**Crystals that contain tin and their effective hole mass and mean nearest-neighbour distance**

We calculated the effective hole mass and mean nearest-neighbour distance of 13 crystals that contain tin with PBEsol in VASP. The results are collected in the table below.

```
crystal,hole mass (mₑ),mean nearest-neighbour distance (Å)
Si2SnN4 (Imma),0.63,1.865
SiGeSn2O8 (Pmmn),1.39,1.866
Sn2PClO4 (Ama2),0.66,1.886
Si4SnC5 (I-4),0.48,1.913
Si5GeSn3C9 (P31m),0.47,1.925
TiSnPb2O6 (Amm2),0.56,2.045
Zr2SnPb3O9 (Pm),0.77,2.100
SrZrSnPbO6 (P4/mmm),1.47,2.211
HfSnCO (R3m),0.45,2.214
K2Sn2O3 (I2_13),0.20,2.282
MgCu2SnS4 (I-4),0.27,2.321
Ba2SnS3 (P-3m1),1.56,3.054
Cs2SnAs2 (Ibam),0.86,3.077
```

The mean nearest-neighbour distance is largest for Cs2SnAs2, at 3.077 Å, and smallest for Si2SnN4, at 1.865 Å. Knowing the mean nearest-neighbour distance of a crystal in this table does not tell us much about its effective hole mass. The mean nearest-neighbour distance of SrZrSnPbO6 is 2.211 Å and that of HfSnCO is 2.214 Å, almost the same. Their effective hole masses, 1.47 mₑ and 0.45 mₑ, differ clearly.